### Crystals of space group I4_1/a that contain oxygen: minimum direct gaps

This table gives calculated values of minimum direct gaps for 7 crystals of space group I4_1/a that contain oxygen. The calculations were done with MS2 in VASP. Before these calculations, the crystal structures were relaxed with a different method, PBEsol. The mean atomic mass is fixed by the formula alone, so it does not depend on the calculations.

\begin{tabular}{lrr}
\hline
crystal & mean atomic mass (u) & minimum direct gap (eV) \\
\hline
VAlO4 & 24 & 2.262 \\
NaTcO4 & 31 & 3.133 \\
CaMoO4 & 33 & 3.609 \\
VInO4 & 38 & 2.058 \\
AgTcO4 & 45 & 1.556 \\
LuVO4 & 48 & 2.827 \\
WPbO4 & 76 & 3.262 \\
\hline
\end{tabular}

If you compare the mean atomic mass with the minimum direct gap, you will not find any clear pattern here. Of the crystals in the table, CaMoO4 has the largest minimum direct gap, at 3.609 eV, and AgTcO4 has the smallest, at 1.556 eV.